Each of the 9 crystals that contain germanium below is given with its longitudinal speed of sound and bulk modulus. These were calculated with rigid-ion Morse in LAMMPS 22 Jul 2025.

| crystal | structure | longitudinal speed of sound (km/s) | bulk modulus (GPa) |
|---|---|---|---|
| SiGeO4 | I-4m2 | 9.11 | 252.3 |
| Zr3GeO8 | Pmmm | 8.73 | 267.8 |
| GeO2 | Pbcn | 8.66 | 277.8 |
| ZrSiGeSnO8 | Pmmm | 8.57 | 262.8 |
| Mg2Si2GeO8 | C2/m | 8.15 | 137.3 |
| Zn4SiGe3O12 | R3 | 7.89 | 236.7 |
| Li2Sc2SiGe3O12 | P1 | 6.78 | 96.3 |
| Zn4SiGeO8 | I-4 | 6.22 | 137.0 |
| BaGe2O5 | P-1 | 5.50 | 100.1 |

Most pairs of crystals follow one pattern. The one with the higher bulk modulus also has the higher longitudinal speed of sound. One exception is GeO2 against SiGeO4. GeO2 has the higher bulk modulus (277.8 GPa against 252.3 GPa), but its longitudinal speed of sound is lower: 8.66 km/s against 9.11 km/s. Of these crystals, GeO2 has the highest bulk modulus, at 277.8 GPa. Li2Sc2SiGe3O12 has the lowest bulk modulus, at 96.3 GPa.